## Calculated values of minimum direct gap, density and volume per atom for crystals that contain calcium

The following table reports calculated minimum direct gap, density and volume per atom for 7 crystals that contain calcium, obtained with r2SCAN+D3(BJ) in the unnamed plane-wave code.

```
crystal,structure,minimum direct gap (eV),density (g/cm³),volume per atom (Å³)
CaTiO3,R3c,3.3,4.0,11.2
Ca2LuTaO6,P4/mmm,0.9,6.5,13.6
Ca2ScTaO6,P4/mmm,2.4,5.2,12.7
SrCaTi2O6,I-42m,2.6,4.6,11.4
Ca2TaSbO6,I4/m,1.8,5.9,13.5
Ca2SF2,P-3m1,4.1,2.9,17.0
BaCaZr2O6,Cmmm,3.9,5.4,14.0
```

For the majority of entries, a crystal whose minimum direct gap is larger than that of another has a lower density. Comparing BaCaZr2O6 and SrCaTi2O6 shows a deviation from this behaviour, since BaCaZr2O6 combines a larger minimum direct gap (3.9 eV against 2.6 eV) with a density that is higher (5.4 g/cm³ against 4.6 g/cm³).